The maximum shift of a host atom, defect formation energy and outward shift of the neighbours of 6 point defects in crystals that contain sulfur were calculated with rev-vdW-DF2 in VASP and are tabulated below.

| crystal | crystal structure | defect | max. shift of a host atom (Å) | defect formation energy (eV) | mean outward shift of neighbours (Å) |
|---|---|---|---|---|---|
| Sn4SeS7 | Cm | Se-on-Sn antisite (site 3 of 4), cell of 24 atoms | 0.02 | 2.07 | -0.019 |
| PtSnSe2S2 | P3m1 | Pt-on-Sn antisite, cell of 24 atoms | 0.17 | -0.45 | -0.166 |
| CoSO | P3m1 | S-on-Co antisite, cell of 27 atoms | 0.31 | 0.93 | -0.101 |
| GeSb2S4 | R3m | Sb vacancy (site 2 of 2), cell of 27 atoms | 0.37 | 0.97 | 0.073 |
| Pt3Se4S2 | C2/m | Pt-on-S antisite, cell of 27 atoms | 0.51 | 0.92 | -0.108 |
| MnPS3 | C2/m | S-on-P antisite, cell of 30 atoms | 0.58 | 1.96 | 0.130 |

A higher defect formation energy tends to go with a larger outward shift of the neighbours. Although the defect formation energy of the Se-on-Sn antisite in Sn4SeS7 is higher than that of the Sb vacancy in GeSb2S4 (2.07 eV against 0.97 eV), its outward shift of the neighbours is smaller (-0.019 Å against 0.073 Å).

For the 3 crystals that contain selenium, the mean outward shift of the neighbours is -0.098 Å, against 0.034 Å for the others. Of the crystals listed, the S-on-P antisite in MnPS3 has the largest outward shift of the neighbours (0.130 Å) and the Pt-on-Sn antisite in PtSnSe2S2 the smallest outward shift of the neighbours (-0.166 Å).